### Films that contain aluminium: calculated electron affinity, band gap and ionisation energy

The table below lists the electron affinity, band gap and ionisation energy of 20 films that contain aluminium, calculated with LDA in SIESTA 5.4.2. All structures were first relaxed with PBEsol and then used unchanged in the calculations.

| crystal | crystal structure | film | electron affinity (eV) | band gap (eV) | ionisation energy (eV) |
|---|---|---|---|---|---|
| Al2GaIn2As5(010) | Cm | 6.2 Å | 4.927 | 0.31 | 5.23 |
| AlBN2(010) | Cm | 6.8 Å | 2.916 | 1.93 | 4.85 |
| AlGa4InAs6(010) | Cm | 18.2 Å | 4.271 | 0.83 | 5.10 |
| AlGa4As3P2(100) | I-4m2 | 7.9 Å | 4.265 | 1.03 | 5.29 |
| AlN(10-10) | wurtzite | 10.8 Å | 3.166 | 2.77 | 5.93 |
| Li4TaAlO6(010) | Amm2 | 5.2 Å | 2.433 | 3.05 | 5.48 |
| AlH3(010) | Pnnm | 11.0 Å | 3.667 | 2.53 | 6.20 |
| AlGaIn2Sb4(11-20) | P3m1 | 4.5 Å | 3.792 | 1.41 | 5.20 |
| Al3In2AsP4(11-20) | R3m | 6.0 Å | 4.979 | 0.49 | 5.47 |
| Al2O3(001) | C2/m | 5.5 Å | 3.958 | 3.05 | 7.00 |
| InAlN2(100) | Pna2_1 | 11.4 Å | 4.462 | 1.07 | 5.53 |
| CaAlAs(11-20) | P3m1 | 5.9 Å | 3.537 | 0.29 | 3.82 |
| AlGaInN3(010) | Cm | 4.9 Å | 4.482 | 0.77 | 5.26 |
| AlGa4P5(11-20) | R3m | 5.8 Å | 5.167 | 0.32 | 5.49 |
| AlGaInAs3(100) | Imm2 | 4.1 Å | 3.753 | 1.51 | 5.27 |
| GaAlN2(110) | P4/mmm | 14.5 Å | 4.094 | 0.58 | 4.67 |
| AlPO4(001) | P2_1 | 4.5 Å | 2.773 | 5.75 | 8.52 |
| GaAlAs2(11-20) | R3m | 4.0 Å | 3.825 | 1.73 | 5.55 |
| Al2InSbAs2(100) | Imm2 | 8.4 Å | 4.113 | 0.94 | 5.06 |
| TaAlO4(100) | C2/m | 5.8 Å | 3.691 | 4.19 | 7.88 |

On the whole, the electron affinity tends to fall as the band gap rises. InAlN2(100) and CaAlAs(11-20) go against this tendency. InAlN2(100) has the larger band gap (1.07 eV against 0.29 eV), yet its electron affinity is larger (4.462 eV against 3.537 eV). The band gap ranges from 0.29 eV for CaAlAs(11-20) to 5.75 eV for AlPO4(001). Averaged over the 4 crystals that contain oxygen, the band gap is 4.01 eV. The remaining crystals average 1.16 eV.